**Nitrogen interstitials compared by maximum atomic spin moment and gap between filled and empty levels**

We calculated the maximum atomic spin moment and gap between filled and empty levels of 6 nitrogen interstitials with r2SCAN in VASP, and the results are listed below. The crystal structures had been relaxed beforehand with PBE.

| crystal | crystal structure | defect | max. spin moment of an atom (μB) | gap between filled and empty levels (eV) |
|---|---|---|---|---|
| Si5GeN8 | Pm | N interstitial, cell of 29 atoms | 0.592 | 1.8 |
| AlB2N3 | Cmc2_1 | N interstitial, cell of 49 atoms | 0.498 | 1.5 |
| Si3N4 | I-43d | N interstitial, cell of 29 atoms | 0.336 | 1.1 |
| ScAlGaN3 | P3m1 | N interstitial, cell of 37 atoms | 0.439 | 1.1 |
| ZrSi5N8 | I-4 | N interstitial, cell of 29 atoms | 0.312 | 0.8 |
| Al2Ga3InN6 | P3m1 | N interstitial, cell of 37 atoms | 0.460 | 0.8 |

If you sort the crystals by gap between filled and empty levels, the maximum atomic spin moment generally climbs along with it, if not at every single step. Not every crystal fits, though. The N interstitial in Si3N4 has a larger gap between filled and empty levels than the N interstitial in Al2Ga3InN6 (1.1 eV against 0.8 eV), yet a smaller maximum atomic spin moment (0.336 μB against 0.460 μB).